Listed below are the effective electron mass and lattice parameter a of 12 crystals of space group Fm-3m that contain oxygen. The numbers come from calculations with TPSS as the method and VASP as the code.

```
crystal    electron mass (mₑ)  a (Å)
Mg2HfTiO6               0.275   7.89
HfTiGe2O6               0.274   7.94
MgSn2TeO6               0.487   7.95
Sr2HfGeO6               0.364   7.95
Sr2MgTeO6               0.358   7.97
MgPb2TeO6               0.469   7.98
ScTaGe2O6               0.278   8.03
HfTiSn2O6               0.238   8.04
Ca2ScTaO6               0.551   8.06
HfTiPb2O6               0.801   8.06
ScTaSn2O6               0.245   8.13
ScTaPb2O6               0.268   8.17
```

No crystal here exceeds ScTaPb2O6 in lattice parameter a, which reaches 8.17 Å, and none falls below Mg2HfTiO6, which comes to 7.89 Å. The effective electron mass and the lattice parameter a show no clear relation in this table. The lattice parameter a increases step by step in the series ScTaGe2O6 8.03 Å, ScTaSn2O6 8.13 Å, ScTaPb2O6 8.17 Å, in which one element descends through its group.